For 10 point defects in crystals that contain tantalum, distance to the site's neighbours, change in volume per atom and maximum atomic spin moment were computed with VASP at the PBE level and are collected below.

```
crystal	crystal structure	defect	mean distance to neighbours (Å)	change in volume (%)	max. spin moment of an atom (μB)
LaLuTa2O8	C2	Hf-doped, cell of 24 atoms	2.021	0.61	0.2
BaSrHfTaO6	F-43m	Cr-doped, cell of 40 atoms	2.039	-1.21	2.6
Ta2O5	Pmmn	5% N	1.948	0.46	0.5
LiTaO3	R-3	12.5% W	2.001	-0.43	0.6
TaNbO5	Pmn2_1	N-doped, cell of 28 atoms	2.096	0.42	0.5
TaCo2	cubic Laves	Zr-doped, cell of 24 atoms	2.860	1.06	0.4
TaNbCo6	P4/mmm	8.33% Cu	2.583	0.89	0.0
TaNbCo4	F-43m	Zn-doped, cell of 24 atoms	2.410	0.98	0.0
Ba2TaFeO6	P4/mmm	8.33% N	1.826	-0.13	3.4
LaYTa2O8	P2	P-doped, cell of 24 atoms	2.435	3.87	0.3
```

In general, change in volume per atom falls as maximum atomic spin moment rises in this set. For P-doped LaYTa2O8 and TaNbCo6 with 8.33% Cu, the trend is reversed: 0.3 μB against 0.0 μB in maximum atomic spin moment, but 3.87 % against 0.89 % in change in volume per atom, so the change in volume per atom of P-doped LaYTa2O8 is larger. Changes in volume per atom range from -1.21 % for Cr-doped BaSrHfTaO6 to 3.87 % for P-doped LaYTa2O8.